**The surface energy and mean nearest-neighbour distance of films with (010) faces that contain molybdenum, as calculated**

Here are 16 films with (010) faces that contain molybdenum with their surface energy and mean nearest-neighbour distance, calculated with SevenNet-0 using SevenNet 0.13.0.

```json
[
  {"crystal": "W5Mo(010)", "crystal structure": "Cmmm", "film": "6.8 Å", "surface energy (J/m²)": 3.902, "mean nearest-neighbour distance (Å)": 2.70},
  {"crystal": "WMo(010)", "crystal structure": "Cmmm", "film": "8.9 Å", "surface energy (J/m²)": 2.983, "mean nearest-neighbour distance (Å)": 2.66},
  {"crystal": "Ta2WMo(010)", "crystal structure": "Immm", "film": "6.9 Å", "surface energy (J/m²)": 2.798, "mean nearest-neighbour distance (Å)": 2.71},
  {"crystal": "WMo3(010)", "crystal structure": "Cmmm", "film": "8.9 Å", "surface energy (J/m²)": 2.701, "mean nearest-neighbour distance (Å)": 2.61},
  {"crystal": "TiMo(010)", "crystal structure": "Cmmm", "film": "7.0 Å", "surface energy (J/m²)": 2.494, "mean nearest-neighbour distance (Å)": 2.69},
  {"crystal": "TaNbW2Mo2(010)", "crystal structure": "Amm2", "film": "9.0 Å", "surface energy (J/m²)": 2.483, "mean nearest-neighbour distance (Å)": 2.71},
  {"crystal": "TaWMo2(010)", "crystal structure": "Cmm2", "film": "9.1 Å", "surface energy (J/m²)": 2.482, "mean nearest-neighbour distance (Å)": 2.70},
  {"crystal": "NbMo(010)", "crystal structure": "Cmmm", "film": "11.5 Å", "surface energy (J/m²)": 2.372, "mean nearest-neighbour distance (Å)": 2.75},
  {"crystal": "NbMo2(010)", "crystal structure": "Fmmm", "film": "11.3 Å", "surface energy (J/m²)": 2.275, "mean nearest-neighbour distance (Å)": 2.73},
  {"crystal": "TiMoSi2(010)", "crystal structure": "P2_1/m", "film": "4.0 Å", "surface energy (J/m²)": 1.558, "mean nearest-neighbour distance (Å)": 2.52},
  {"crystal": "WMoSi4(010)", "crystal structure": "Cmmm", "film": "15.8 Å", "surface energy (J/m²)": 1.157, "mean nearest-neighbour distance (Å)": 2.58},
  {"crystal": "W2MoSi5Ge(010)", "crystal structure": "Cm", "film": "9.1 Å", "surface energy (J/m²)": 1.117, "mean nearest-neighbour distance (Å)": 2.54},
  {"crystal": "WMoSi3Ge(010)", "crystal structure": "Amm2", "film": "4.6 Å", "surface energy (J/m²)": 1.080, "mean nearest-neighbour distance (Å)": 2.51},
  {"crystal": "VMo2Si5Ge(010)", "crystal structure": "Cm", "film": "9.0 Å", "surface energy (J/m²)": 1.064, "mean nearest-neighbour distance (Å)": 2.52},
  {"crystal": "MoGeO4(010)", "crystal structure": "Cmmm", "film": "6.7 Å", "surface energy (J/m²)": 0.573, "mean nearest-neighbour distance (Å)": 1.89},
  {"crystal": "IrMoO5(010)", "crystal structure": "Amm2", "film": "9.9 Å", "surface energy (J/m²)": 0.429, "mean nearest-neighbour distance (Å)": 1.90}
]
```

On the whole, the surface energy rises with the mean nearest-neighbour distance in this table. Against this, NbMo(010) has a larger mean nearest-neighbour distance than WMo(010) (2.75 Å against 2.66 Å), while its surface energy is lower: 2.372 J/m² against 2.983 J/m². Looking at surface energy, W5Mo(010) comes out highest at 3.902 J/m² and IrMoO5(010) lowest at 0.429 J/m².